### Table of band gaps for crystals of space group Imm2

For 8 crystals of space group Imm2, the table gives the band gaps calculated with r2SCAN+rVV10 in VASP. LDA was used beforehand to relax the crystal structures. No calculation is involved in the mean atomic mass, which is taken from the formula.

| crystal | mean atomic mass (u) | band gap (eV) |
|---|---|---|
| Ti3GeO8 | 29 | 2.29 |
| TiGe3O8 | 33 | 2.43 |
| B3SbAsP | 43 | 0.61 |
| Al3SbAsP | 51 | 1.31 |
| Ga3SbAsP | 73 | 0.78 |
| In3SbAsP | 95 | 0.29 |
| Cd4PbSe5 | 105 | 1.64 |
| Hf4W3 | 181 | 0.00 |

Of all entries, TiGe3O8 has the largest band gap, at 2.43 eV, and Hf4W3 the smallest, at 0.00 eV. Where the band gap is larger, the mean atomic mass tends to be lower.

Cd4PbSe5 and B3SbAsP go against this tendency. The band gap of Cd4PbSe5 is larger (1.64 eV against 0.61 eV), but its mean atomic mass is higher (105 u against 43 u). Down the group, with all else equal, the band gap shows no steady trend: B3SbAsP 0.61 eV, Al3SbAsP 1.31 eV, Ga3SbAsP 0.78 eV, In3SbAsP 0.29 eV. Calculations of this kind do not show whether all of these crystals can be made, and some of them exist only on paper.